### Computed values of density of states near the Fermi level and Fermi velocity for crystals with the rock-salt structure

The table lists the density of states near the Fermi level and Fermi velocity of 14 crystals with the rock-salt structure, calculated with rSCAN in GPAW 26.7.0. The crystal structures had been relaxed beforehand with PBEsol. Unlike the other columns, the mean atomic mass is taken from the formula, not from the calculations.

```
crystal  DOS within 0.2 eV of the Fermi level (states/eV per atom)  mean atomic mass (u)  mean Fermi velocity (×10⁵ m/s)
BP                                                            0.35                  20.9                          11.588
HfN                                                           0.29                  96.2                          11.368
ZrN                                                           0.32                  52.6                          10.648
NbN                                                           0.46                  53.5                           8.829
InAs                                                          0.52                  94.9                           8.124
HgTe                                                          0.53                 164.1                           8.051
LaS                                                           0.52                  85.5                           7.656
NiSe                                                          0.65                  68.8                           7.549
TiN                                                           0.40                  30.9                           7.491
LaSe                                                          0.57                 108.9                           7.194
InP                                                           0.48                  72.9                           7.109
ScSe                                                          0.57                  62.0                           6.955
LaTe                                                          0.64                 133.3                           6.951
CrN                                                           0.62                  33.0                           2.370
```

Of the crystals in the table, BP has the highest Fermi velocity, 11.588 ×10⁵ m/s, and CrN the lowest Fermi velocity, 2.370 ×10⁵ m/s. In most cases, where the density of states near the Fermi level is higher, the Fermi velocity is lower. InAs and TiN depart from this pattern. The density of states near the Fermi level is higher for InAs (0.52 states/eV per atom) than for TiN (0.40 states/eV per atom), yet the Fermi velocity of InAs, at 8.124 ×10⁵ m/s, is higher than the 7.491 ×10⁵ m/s found for TiN. For LaS 7.656 ×10⁵ m/s, LaSe 7.194 ×10⁵ m/s, LaTe 6.951 ×10⁵ m/s, the Fermi velocity decreases each time the changing element is replaced by the one below it in the group.